Calculated formation energy, longitudinal speed of sound and bulk modulus for crystals of space group Amm2

In this exercise we look at 8 crystals of space group Amm2. Their formation energy, longitudinal speed of sound and bulk modulus were calculated with PET-MAD-S 1.6, using UPET, and are listed in the table.

| crystal | formation energy (eV/atom) | longitudinal speed of sound (km/s) | bulk modulus (GPa) |
|---|---|---|---|
| Ta2W3MoN6 | −0.585 | 5.64 | 292.9 |
| InAg9AuBi | 0.016 | 3.13 | 80.9 |
| GePb4C3 | 1.250 | 3.43 | 63.1 |
| Zn4TeSeS2 | −0.830 | 4.56 | 62.5 |
| Al3In3Sb2AsP3 | −0.397 | 4.76 | 59.2 |
| In3TlAs3P | −0.258 | 3.87 | 55.8 |
| Li3AgPd2H4 | −0.317 | 3.95 | 53.7 |
| SrCa3Zn2As4 | −1.023 | 3.94 | 37.9 |

A higher longitudinal speed of sound mostly goes with a lower formation energy in this table. Compare Al3In3Sb2AsP3 with SrCa3Zn2As4. The longitudinal speed of sound of Al3In3Sb2AsP3 is higher (4.76 km/s against 3.94 km/s), while its formation energy is higher (−0.397 eV/atom against −1.023 eV/atom). GePb4C3 has the highest formation energy in the table, 1.250 eV/atom, and SrCa3Zn2As4 the lowest, −1.023 eV/atom. Some of the crystals here exist only on paper, and calculations such as these do not reveal which of them can be made.